### Density and maximum zone-centre phonon frequency without LO shift for a set of crystals that contain antimony

This section reports the density and maximum zone-centre phonon frequency without LO shift of 8 crystals that contain antimony. The values were computed at the MACE-MPA-0+D3(BJ) level using MACE.

```
crystal              density (g/cm³)  max. phonon at Γ, no LO shift (cm⁻¹)
Sb2AsBr2Cl (Pmn2_1)              5.0                                 199.8
LiSbSe2 (Cm)                     5.2                                 201.3
AlIn2Sb3 (P3m1)                  5.3                                 295.4
CuSbPCl (P3m1)                   5.3                                 241.3
BaCaSb4O12 (P-31m)               5.4                                 656.0
Li2TaSbO6 (R3)                   6.1                                 732.3
Bi2Sb2Te3Se3 (Pm)                7.1                                 179.7
Bi3SbTe5Se (Cm)                  7.5                                 166.9
```

In this table, the maximum zone-centre phonon frequency without LO shift and the density show no clear relation. The density ranges from 5.0 g/cm³ for Sb2AsBr2Cl to 7.5 g/cm³ for Bi3SbTe5Se. The calculations leave open whether all of these crystals can be made. Some exist only on paper.